For each of 8 films with (010) faces that contain phosphorus, the table gives work function and density of states near the Fermi level. Values are results of LDA calculations carried out with VASP 6.6.1.

| crystal | crystal structure | film | work function (eV) | DOS within 0.2 eV of the Fermi level (states/eV per atom) |
|---|---|---|---|---|
| Ta10Bi2As3P5(010) | – | 8 Å, Bi at the surface | 4.6 | 0.4 |
| Nb2AsP(010) | Imm2 | 10.1 Å | 4.8 | 0.5 |
| Ta10Ge2As3P5(010) | – | 8 Å, Ge at the surface | 4.9 | 0.6 |
| Ta10Sb2As3P5(010) | – | 8 Å, Sb at the surface | 4.9 | 0.6 |
| PdPTe(010) | Cm | 7.3 Å | 4.9 | 0.3 |
| Ta2AsP(010) | – | 8 Å, As at the surface | 4.9 | 0.6 |
| MnNiP(010) | Pnma | 6.9 Å | 5.0 | 0.9 |
| WP2(010) | Cmc2_1 | 5.5 Å | 5.2 | 0.8 |

The density of states near the Fermi level and the work function broadly rise together: a higher density of states near the Fermi level usually comes with a larger work function. Nb2AsP(010) and PdPTe(010) do not follow this tendency. Nb2AsP(010) has the higher density of states near the Fermi level (0.5 states/eV per atom against 0.3 states/eV per atom), but its work function (4.8 eV) is smaller than that of PdPTe(010) (4.9 eV). At the upper end of the density of states near the Fermi level range is MnNiP(010) with 0.9 states/eV per atom. At the lower end is PdPTe(010) with 0.3 states/eV per atom.